# Minimum direct gaps of crystals that contain gallium

For 6 crystals that contain gallium, the minimum direct gaps were calculated with the unnamed code at the HSE03 level and are given in the table. Structural relaxation had been carried out beforehand with LDA. Unlike the other columns, the mean atomic mass is not calculated but taken from the formula.

```
crystal    structure  minimum direct gap (eV)  mean atomic mass (u)
GaAlSb2        P-4m2                    1.182                  85.1
GaAlAs2        P-4m2                    1.898                  61.6
GaAlP2         P-4m2                    2.128                  39.7
Y3GaInN5         R3m                    2.384                  52.1
Sc3GaInN5        R3m                    2.742                  38.9
GaAlN2         P-4m2                    4.109                  31.2
```

- There is a tendency for the mean atomic mass to be lower in crystals whose minimum direct gap is larger.
- One exception is Y3GaInN5. Its minimum direct gap is larger than that of GaAlP2 (2.384 eV against 2.128 eV), but its mean atomic mass, 52.1 u, is higher than that of GaAlP2, 39.7 u.
- The minimum direct gap is largest for GaAlN2 (4.109 eV) and smallest for GaAlSb2 (1.182 eV).